Calculated band gap and effective hole mass of crystals of four elements

For 16 crystals of four elements, the band gap and effective hole mass given in the table were obtained from r2SCAN calculations performed with GPAW 26.7.0. Prior to these calculations, all structures were relaxed with PBEsol. Unlike the other columns, the mean atomic mass was obtained from the formula rather than from the calculations.

```
crystal     structure  mean atomic mass (u)  band gap (eV)  hole mass (mₑ)
AlIn3As2P2         Cm                 72.90           1.11           0.169
AlIn3As2P2       Fmm2                 72.90           1.14           0.179
Al2Ga4As5P         Cm                 61.54           1.47           0.189
GaCd2AgTe4      I-42m                114.10           0.97           0.220
Al2GaIn3P6       P3m1                 54.50           1.24           0.299
GaIn2BN4           Pm                 45.78           1.08           0.330
Al7SbAs2P4         Cm                 41.74           1.01           0.361
AlGaAg2S4         I-4                 55.09           1.97           0.664
Sr2HfTiO6        P4/m                 49.76           2.93           1.271
Cs2TeBr5Cl       I4mm                 92.04           2.20           1.393
Rb2TeI3Cl3        R3m                 87.29           2.03           1.491
CsTiTlCl6        P3m1                 66.43           2.44           1.816
LuAlGa2O6          R3                 43.74           3.88           2.064
YTaSi2O8        I-4m2                 37.83           3.95           2.464
CsHfTlF6         P3m1                 69.97           6.41           2.885
Na2NbBiO6          R3                 44.39           1.63           3.554
```

Among the crystals in the table, Na2NbBiO6 has the largest effective hole mass (3.554 mₑ), whereas AlIn3As2P2 (Cm) has the smallest (0.169 mₑ). The band gap and the effective hole mass tend to increase together, so that crystals whose band gap is larger mostly show a larger effective hole mass. For Sr2HfTiO6 and Na2NbBiO6 the tendency does not hold. With 2.93 eV, the band gap of Sr2HfTiO6 is larger than the 1.63 eV of Na2NbBiO6, yet its effective hole mass, 1.271 mₑ, is smaller than 3.554 mₑ. The 4 crystals that contain oxygen have a mean effective hole mass of 2.338 mₑ, while the remaining ones average 0.833 mₑ.